Listed below are change in volume per atom and distance to the site's neighbours of 9 point defects in crystals that contain aluminium. All values were calculated with PBEsol using VASP.

| crystal | crystal structure | defect | change in volume (%) | mean distance to neighbours (Å) |
|---|---|---|---|---|
| InAlSb2 | I-42d | Sn-doped, cell of 32 atoms | 0.0 | 2.712 |
| LaAlO3 | Imma | 12.5% Ca | -0.6 | 2.685 |
| Al2CoRu | Heusler | Cd-doped, cell of 32 atoms | 1.7 | 2.589 |
| AlGa3As2N2 | P3m1 | 12.5% Te | 2.6 | 2.572 |
| AlGa4As5 | I-4 | Sn-doped, cell of 30 atoms | 1.7 | 2.572 |
| AlGaSbAs | P3m1 | Zn-doped, cell of 48 atoms | -0.4 | 2.534 |
| Al5As2P3 | R3m | Ge-doped, cell of 40 atoms | 0.2 | 2.456 |
| Al4BSbAs4 | Cm | 25% Zn | -1.8 | 2.439 |
| AlGaPN | Pmm2 | 12.5% Si | 4.3 | 2.435 |

The largest distance to the site's neighbours is that of Sn-doped InAlSb2, at 2.712 Å, and the smallest is that of AlGaPN with 12.5% Si, at 2.435 Å. Knowing the distance to the site's neighbours of a crystal here says little about its change in volume per atom. Al4BSbAs4 with 25% Zn and AlGaPN with 12.5% Si match in distance to the site's neighbours (2.439 Å against 2.435 Å) but not in change in volume per atom (-1.8 % against 4.3 %).